The following table reports calculated mean nearest-neighbour distance, density, effective electron mass and formation energy for 11 crystals that contain oxygen. The calculations were made with PBEsol, and the unnamed code was used throughout.

```json
[
  {"crystal": "GaBiO3", "structure": "R32", "mean nearest-neighbour distance (Å)": 2.077, "density (g/cm³)": 8.4, "electron mass (mₑ)": 0.446, "formation energy (eV/atom)": -1.4145},
  {"crystal": "SrZn2O3", "structure": "Cmmm", "mean nearest-neighbour distance (Å)": 2.026, "density (g/cm³)": 5.4, "electron mass (mₑ)": 0.322, "formation energy (eV/atom)": -1.7210},
  {"crystal": "GdGa3O6", "structure": "C2/m", "mean nearest-neighbour distance (Å)": 1.904, "density (g/cm³)": 6.2, "electron mass (mₑ)": 0.298, "formation energy (eV/atom)": -2.2549},
  {"crystal": "HfGeO4", "structure": "P-3m1", "mean nearest-neighbour distance (Å)": 1.803, "density (g/cm³)": 3.5, "electron mass (mₑ)": 0.451, "formation energy (eV/atom)": -2.3561},
  {"crystal": "Mg3MnO4", "structure": "C2/m", "mean nearest-neighbour distance (Å)": 2.109, "density (g/cm³)": 4.1, "electron mass (mₑ)": 0.338, "formation energy (eV/atom)": -2.3653},
  {"crystal": "ZrHfPb2O6", "structure": "Fm-3m", "mean nearest-neighbour distance (Å)": 2.233, "density (g/cm³)": 9.2, "electron mass (mₑ)": 0.264, "formation energy (eV/atom)": -2.5071},
  {"crystal": "LuTa4AgO12", "structure": "P-1", "mean nearest-neighbour distance (Å)": 1.914, "density (g/cm³)": 8.2, "electron mass (mₑ)": 1.492, "formation energy (eV/atom)": -2.7470},
  {"crystal": "ZrSi2O6", "structure": "C222", "mean nearest-neighbour distance (Å)": 1.658, "density (g/cm³)": 2.6, "electron mass (mₑ)": 0.621, "formation energy (eV/atom)": -2.9540},
  {"crystal": "LuVO4", "structure": "I4_1/amd", "mean nearest-neighbour distance (Å)": 1.794, "density (g/cm³)": 6.4, "electron mass (mₑ)": 1.088, "formation energy (eV/atom)": -3.0418},
  {"crystal": "SrTiO3", "structure": "P6_3/mmc", "mean nearest-neighbour distance (Å)": 2.074, "density (g/cm³)": 5.0, "electron mass (mₑ)": 0.621, "formation energy (eV/atom)": -3.2104},
  {"crystal": "BaScBO3F2", "structure": "P-62c", "mean nearest-neighbour distance (Å)": 1.803, "density (g/cm³)": 4.5, "electron mass (mₑ)": 1.912, "formation energy (eV/atom)": -3.3434}
]
```

Of the crystals in the table, BaScBO3F2 has the largest effective electron mass, at 1.912 mₑ, and ZrHfPb2O6 the smallest, at 0.264 mₑ. Crystals with a larger effective electron mass tend, on the whole, to have a lower formation energy. An exception is found in GaBiO3 and ZrHfPb2O6. The effective electron mass of GaBiO3 is larger (0.446 mₑ against 0.264 mₑ), but its formation energy, at -1.4145 eV/atom, is higher than that of ZrHfPb2O6, at -2.5071 eV/atom. A similar effective electron mass, 0.446 mₑ for GaBiO3 and 0.451 mₑ for HfGeO4, is accompanied here by a distinct difference in formation energy, -1.4145 eV/atom as compared with -2.3561 eV/atom.